**Crystals of space group P4/mmm: calculated minimum direct gaps**

I ran r2SCAN calculations in VASP for 11 crystals of space group P4/mmm, and the table gives the minimum direct gaps that came out of them. All structures come from an earlier relaxation with PBEsol. The column for mean atomic mass needs no calculation. It follows from the formula of each crystal.

```
crystal     minimum direct gap (eV)  mean atomic mass (u)
AlPb2SbO6                     1.530                    66
TiSn3O6                       1.548                    50
NaTaSO2                       1.764                    54
Zn2SO                         1.767                    45
Zr2GePbO6                     2.214                    56
Ba3ZrTi2O9                    2.329                    50
KLaSn2O6                      2.829                    51
MgZrAl2O6                     3.102                    27
BaZr2PbO6                     3.942                    62
KLaHf2O6                      4.259                    63
SrCdF4                        4.970                    46
```

The minimum direct gap ranges from 1.530 eV for AlPb2SbO6 to 4.970 eV for SrCdF4. Knowing the mean atomic mass of a crystal in this table tells me little about its minimum direct gap.